# Calculated formation energy, density and volume per atom of crystals of three elements

For 9 crystals of three elements, the formation energy, density and volume per atom were calculated with PET-OMAD-S, using UPET 0.3.1. The values are collected below. The mean atomic mass is read off the formula, so it does not depend on the calculations.

```
crystal   structure  formation energy (eV/atom)  mean atomic mass (u)  density (g/cm³)  volume per atom (Å³)
ZrTiN2         Pmmn                      −1.916                    42              6.6                  10.6
Ti2CN         P-6m2                      −1.242                    30              4.4                  11.4
Al3Ru4Si      Im-3m                      −0.694                    64              8.3                  12.8
Hf2SN        P4/mmm                      −1.308                   101             11.9                  14.1
WSiGe            Pm                      −0.216                    95             11.1                  14.1
WGeSn          C2/m                       0.190                   125             12.2                  17.1
NbMoS4         Cmmm                      −0.766                    53              4.7                  18.7
CdAu3Pb        P3m1                      −0.041                   182             14.1                  21.5
Si2Ge3Sn         Cc                       0.037                    65              4.7                  23.3
```

As a tendency, the crystals with the higher densities are also those with the higher mean atomic masses, with some exceptions. Compare ZrTiN2 and Si2Ge3Sn: the density is 6.6 g/cm³ for ZrTiN2 and 4.7 g/cm³ for Si2Ge3Sn, while the mean atomic mass is 42 u and 65 u. So here the higher density goes with the lower mean atomic mass. The density of Si2Ge3Sn is lower than that of ZrTiN2 even though its atoms are heavier. The reason is that they take up more room, 23.3 Å³ per atom against 10.6 Å³. Density is mean atomic mass divided by volume per atom, so the extra volume more than offsets the extra mass.